Shear modulus, longitudinal speed of sound and bulk modulus of crystals that contain tellurium

Take 8 crystals that contain tellurium. Their shear modulus, longitudinal speed of sound and bulk modulus, as listed below, were obtained from PET-OMAD-S calculations in UPET. The mean atomic mass is given by the composition. The calculations do not produce it.

| crystal | shear modulus (GPa) | longitudinal speed of sound (km/s) | bulk modulus (GPa) | mean atomic mass (u) |
|---|---|---|---|---|
| RbKTe (half-Heusler) | 6.2 | 2.6 | 11.98 | 84 |
| HgCdTe2 (R3m) | 10.5 | 2.8 | 38.83 | 142 |
| ZnPb4TeSe4 (P3m1) | 18.5 | 2.9 | 41.34 | 134 |
| Cd5Te4Se (R3m) | 13.8 | 3.2 | 41.34 | 115 |
| In2TeS (R-3m) | 17.5 | 3.4 | 52.30 | 97 |
| ZnBeTeSe (I-4m2) | 32.5 | 4.4 | 60.25 | 70 |
| CuBTe2 (I-42d) | 40.9 | 4.5 | 78.06 | 82 |
| Zn3TeS2 (Cmc2_1) | 30.1 | 4.6 | 64.63 | 65 |

In the table, CuBTe2 has the highest bulk modulus. That value is 78.06 GPa. At the other end sits RbKTe, with 11.98 GPa. Now compare the bulk modulus with the longitudinal speed of sound. Crystals whose bulk modulus is higher mostly have a higher longitudinal speed of sound too. This is a tendency, not a strict rule. Not every pair follows this. For CuBTe2, the bulk modulus is 78.06 GPa, above the 64.63 GPa of Zn3TeS2. But the longitudinal speed of sound of CuBTe2 is 4.5 km/s, which is lower than the 4.6 km/s of Zn3TeS2.